### Density of states near the Fermi level and maximum atomic spin moment of point defects in crystals that contain cobalt

I ran PBEsol calculations in GPAW for 9 point defects in crystals that contain cobalt, and the table collects the resulting density of states near the Fermi level and maximum atomic spin moment. The atomic positions and cell shapes were taken from a prior PBE relaxation.

```
crystal    crystal structure                      defect  DOS within 0.4 eV of the Fermi level (states/eV per atom)  max. spin moment of an atom (μB)
CoNiRu                  P3m1                      25% Au                                                      1.404                               1.8
CoIr                  P4/nmm                      25% Mn                                                      1.276                               2.4
YCo4Si                 P-6m2                      25% Bi                                                      1.192                               1.5
Co2B                  I4/mcm                     12.5% C                                                      1.049                               1.1
Co2Pd              CdI2 type                      25% Zn                                                      1.031                               1.9
VCo2Sn               Heusler  Pb-doped, cell of 32 atoms                                                      0.931                               1.0
FeCo2Sn3                Pmma                    16.7% Ge                                                      0.877                               1.6
Ti4Co7Ge6              Im-3m                    14.3% Au                                                      0.786                               0.5
CoAs                    Pnma  Sn-doped, cell of 32 atoms                                                      0.595                               0.2
```

At the top end of the maximum atomic spin moment column sits CoIr with 25% Mn with 2.4 μB. At the bottom end sits Sn-doped CoAs with 0.2 μB. Crystals with a higher density of states near the Fermi level tend to have a larger maximum atomic spin moment as well, though this is a tendency rather than a strict rule. An example that does not fit is YCo4Si with 25% Bi against Co2Pd with 25% Zn: 1.192 states/eV per atom against 1.031 states/eV per atom in density of states near the Fermi level, but 1.5 μB against 1.9 μB in maximum atomic spin moment, so the maximum atomic spin moment of YCo4Si with 25% Bi is smaller.